**Sheets that contain selenium: ionisation energy, electron affinity and minimum direct gap**

For each of 8 sheets that contain selenium, the table gives the ionisation energy, electron affinity and minimum direct gap as calculated with LDA in PySCF. Each structure had first been relaxed with PBE+D3(BJ).

| crystal | form | ionisation energy (eV) | electron affinity (eV) | minimum direct gap (eV) |
|---|---|---|---|---|
| MoSe2 | turned 180°, Se over Mo | 5.137 | 4.1 | 1.55 |
| Bi2Sb2Te5Se | 2 layers | 5.174 | 4.7 | 0.49 |
| BiSbTe2Se | 2 layers | 5.179 | 4.8 | 0.50 |
| BiSbTeSe2 | parallel, Se over Sb | 5.505 | 4.9 | 0.66 |
| PtSe2 | turned 180°, Se over Se | 5.536 | 4.7 | 1.04 |
| ZrHfSe4 | single layer | 5.729 | 5.4 | 0.35 |
| GeSn2Se6 | 3 layers | 6.066 | 5.8 | 0.43 |
| GeSn3Se8 | single layer | 6.146 | 5.8 | 0.48 |

The minimum direct gap ranges from 0.35 eV for ZrHfSe4 to 1.55 eV for MoSe2. There is a general tendency for a larger minimum direct gap to be accompanied by a smaller electron affinity. BiSbTeSe2 is an exception: its minimum direct gap is larger than that of Bi2Sb2Te5Se (0.66 eV against 0.49 eV), yet its electron affinity is larger (4.9 eV against 4.7 eV).